Table of elastic constant C33 and transverse speed of sound, crystals of three elements

Calculations with PBE in SIESTA 5.4.2 were carried out for 12 crystals of three elements. The table gives the resulting elastic constant C33 and transverse speed of sound. The mean atomic mass listed in the table is not a calculated result. It follows directly from the chemical formula.

```
crystal,C33 (GPa),transverse speed of sound (km/s),mean atomic mass (u)
Li6CS (P-6m2),92.1,4.091,11
NaHF2 (R-3m),82.2,2.398,15
LiCoO2 (R-3m),214.6,4.247,24
MgZnO2 (P-6m2),240.1,3.411,30
Mg2AsH (P4/mmm),145.6,3.567,31
ScIn3O6 (R3),199.8,3.178,49
HfTiC2 (P4/mmm),508.4,4.441,63
AlAgSe2 (I-42d),60.5,1.744,73
MgCd2Te3 (I-4m2),47.1,1.590,105
HgZnTe2 (P-4m2),69.6,1.766,130
HgZnTe2 (R3m),71.5,1.568,130
InTlTe2 (I4/mcm),53.2,1.207,144
```

On the whole, the transverse speed of sound is higher where the elastic constant C33 is higher, though the tendency is not strict. Comparing MgZnO2 with Li6CS gives a counterexample. The elastic constant C33 is higher for MgZnO2 (240.1 GPa against 92.1 GPa), while the transverse speed of sound is lower (3.411 km/s against 4.091 km/s). The highest transverse speed of sound in the table belongs to HfTiC2, at 4.441 km/s. The lowest belongs to InTlTe2, at 1.207 km/s.